Calculations with PBE in VASP gave the effective electron mass, minimum direct gap, density and volume per atom of 6 crystals that contain carbon. The table shows the results.

```
crystal            electron mass (mₑ)  minimum direct gap (eV)  density (g/cm³)  volume per atom (Å³)
CO2 (P6_222)                      1.2                     6.14              2.9                 8.263
Si2SnCO8 (C2)                     0.7                     2.93              3.4                12.739
BaCO3 (Pnma)                      0.6                     4.31              3.8                17.428
ZrHfSi8C10 (Cm)                   0.4                     0.77              4.4                11.520
Zn6TeCN2 (Pmn2_1)                 0.1                     0.63              4.7                19.719
VGaC2 (P6_3mc)                    0.8                     0.77              4.9                12.301
```

- The smallest volume per atom belongs to CO2 (8.263 Å³). The largest belongs to Zn6TeCN2 (19.719 Å³).
- The effective electron mass and the volume per atom tend to move in opposite directions. A larger effective electron mass usually goes with a smaller volume per atom.
- Si2SnCO8 and ZrHfSi8C10 go against this trend. Si2SnCO8 has the larger effective electron mass of the two, 0.7 mₑ against 0.4 mₑ. Yet its volume per atom is larger: 12.739 Å³ against 11.520 Å³.

Calculations of this kind cannot tell whether each crystal can be made. Some of them are known only on paper.